## Single layers: work function, mean nearest-neighbour distance, energy above the bulk and density of states near the Fermi level

For 13 single layers, the work function, mean nearest-neighbour distance, energy above the bulk and density of states near the Fermi level were calculated at the PBE+D3(BJ) level in GPAW. The results are tabulated below.

```
crystal      work function (eV)  mean nearest-neighbour distance (Å)  energy above the bulk (J/m²)  DOS within 0.2 eV of the Fermi level (states/eV per atom)
PdBi2                     3.620                                2.962                         1.049                                                        0.4
HgSiSeC                   3.984                                2.071                         0.444                                                        0.4
ReW2S6                    4.012                                2.407                         0.605                                                        0.5
Ta3Br8                    4.059                                2.630                         0.321                                                        0.5
TiBrO                     4.766                                2.181                         0.334                                                        0.5
TiTe2                     4.778                                2.757                         0.638                                                        0.5
LaYTe6                    4.869                                3.128                         0.441                                                        0.2
AuSe                      4.922                                2.478                         0.517                                                        0.2
Sc2Bi2As3I3               5.010                                2.792                         0.444                                                        0.1
TiSe2                     5.284                                2.549                         0.571                                                        0.3
ScNbSe4                   5.610                                2.600                         0.532                                                        0.1
TiSnSe3S                  5.630                                2.542                         0.376                                                        0.2
TaW3S8                    5.684                                2.415                         0.591                                                        0.3
```

A higher density of states near the Fermi level mostly went together with a smaller work function. Against the tendency, TaW3S8 shows a higher density of states near the Fermi level than Sc2Bi2As3I3 (0.3 states/eV per atom vs. 0.1 states/eV per atom), while its work function is larger (5.684 eV vs. 5.010 eV). The tendency likewise did not hold for Ta3Br8 and PdBi2. The density of states near the Fermi level of Ta3Br8 was higher at 0.5 states/eV per atom, compared with 0.4 states/eV per atom for PdBi2, while its work function was larger, at 4.059 eV compared with 3.620 eV. The work function ranged from 3.620 eV for PdBi2 to 5.684 eV for TaW3S8.